### Calculated defect formation energy and maximum atomic spin moment of point defects in crystals that contain chlorine

The table lists the defect formation energy and maximum atomic spin moment of 14 point defects in crystals that contain chlorine, as calculated with PBEsol in GPAW 26.7.0.

| crystal | crystal structure | defect | defect formation energy (eV) | max. spin moment of an atom (μB) |
|---|---|---|---|---|
| MnBiS2Cl | C2/m | S-on-Cl antisite, cell of 30 atoms | 0.935 | 4.22 |
| FeAsCl | Pmn2_1 | Fe-on-As antisite, cell of 24 atoms | 2.412 | 2.59 |
| K2MoCl6 | Fm-3m | Cl interstitial, cell of 37 atoms | 3.208 | 1.68 |
| Na2CdCl4 | Pbam | Cl interstitial, cell of 29 atoms | 1.151 | 0.22 |
| Li5BrCl4 | Immm | Cl interstitial, cell of 31 atoms | 2.156 | 0.21 |
| MgCdCl4 | – | Cl vacancy (next to 1 Cd and 2 Mg), sheet, cell of 23 atoms | 3.708 | 0.18 |
| ZrHfN2Cl2 | – | Hf vacancy, sheet, cell of 23 atoms | 12.411 | 0.17 |
| ZrNCl | – | Zr vacancy, sheet, cell of 23 atoms | 12.540 | 0.17 |
| K2PdCl4 | P4/mmm | K vacancy, +0.75% biaxial strain in the (001) plane, cell of 27 atoms | 4.479 | 0.13 |
| Rb2CdCl4 | I4/mmm | Cd vacancy, cell of 34 atoms | 5.278 | 0.11 |
| WPCl | – | P-on-Cl antisite, sheet, cell of 36 atoms | 1.525 | 0.09 |
| NaCl | rock salt | Na vacancy, cell of 53 atoms | 1.315 | 0.04 |
| LiCl | rock salt | Cl vacancy, cell of 31 atoms | 0.838 | 0.01 |
| Cs6BrCl5 | Cmmm | Cl vacancy (site 2 of 3), cell of 23 atoms | 4.456 | 0.01 |

Across these crystals, the defect formation energy gives no clear indication of the maximum atomic spin moment.